Calculated formation energy, maximum atomic spin moment and volume per atom for crystals that contain fluorine

For 13 crystals that contain fluorine, we calculated the formation energy, maximum atomic spin moment and volume per atom with PBE+U, running VASP 6.6.1. Here is what came out. The mean atomic mass in the table follows from the formula alone, so no calculation was needed for it.

```
crystal,structure,formation energy (eV/atom),max. spin moment of an atom (μB),mean atomic mass (u),volume per atom (Å³)
CsCoCuF6,Imma,-2.331,3.1,41.0,15.7
Cs4NiCu3F12,Im-3m,-2.342,1.8,50.4,15.4
NaCoNiF6,P4_2nm,-2.445,3.2,28.3,12.2
Li6MnCr2F18,P-3m1,-2.912,3.0,20.1,10.8
K3LiMn2F8,P-3m1,-2.930,4.6,27.6,16.7
KMnGaF6,Imma,-3.008,4.7,30.9,16.4
Rb2VF5,Cmcm,-3.122,1.9,39.6,19.4
NaTiFeF6,P321,-3.137,3.8,26.7,12.9
Na2AlCoF7,Imma,-3.183,2.8,24.1,12.5
Cs3KV2F12,P-4m2,-3.184,1.0,42.6,20.6
CsMgCrF6,Imma,-3.393,2.9,35.9,15.9
Li2ScMnF7,Imma,-3.428,4.7,22.4,13.6
SrCaNiF6,Aea2,-3.550,1.8,33.4,14.3
```

Put side by side, the formation energy and mean atomic mass values show no clear pattern. The formation energy is highest for CsCoCuF6 and lowest for SrCaNiF6, with values of -2.331 eV/atom and -3.550 eV/atom.